Calculated formation energy and density for 11 crystals that contain zinc (MACE-MPA-0, MACE 0.3.16).

| crystal | structure | formation energy (eV/atom) | density (g/cm³) |
|---|---|---|---|
| Mn3Zn4Re | P4/mmm | 0.145 | 9.2 |
| ZnCr6GeC2 | P4/mmm | 0.030 | 6.9 |
| ZnFeNi2 | Pmmm | −0.113 | 8.4 |
| TiZn2Co | Heusler | −0.122 | 7.3 |
| Zn2AlNi3 | P4/mmm | −0.389 | 7.6 |
| Zn2PbTe2Se | Imm2 | −0.425 | 5.6 |
| MgZn3S4 | Pmm2 | −0.960 | 3.5 |
| ZnGeO2 | P4/nmm | −1.208 | 4.8 |
| MgZn2Cu2O5 | R3m | −1.378 | 4.9 |
| Mg2ZnCd2O5 | Cm | −1.859 | 5.0 |
| ZnAl4CdO8 | F-43m | −2.665 | 4.8 |

On the whole, crystals with a higher formation energy also have a higher density, though not without exception. MgZn3S4 goes against this: its formation energy is higher than that of Mg2ZnCd2O5 (−0.960 eV/atom against −1.859 eV/atom), yet its density of 3.5 g/cm³ is lower than the 5.0 g/cm³ of Mg2ZnCd2O5. ZnCr6GeC2 and Zn2AlNi3 also go against the trend. ZnCr6GeC2 has the higher formation energy (0.030 eV/atom against −0.389 eV/atom), yet its density is lower (6.9 g/cm³ against 7.6 g/cm³). Averaged over the 3 crystals that contain magnesium, the density is 4.5 g/cm³. The remaining crystals average 6.8 g/cm³.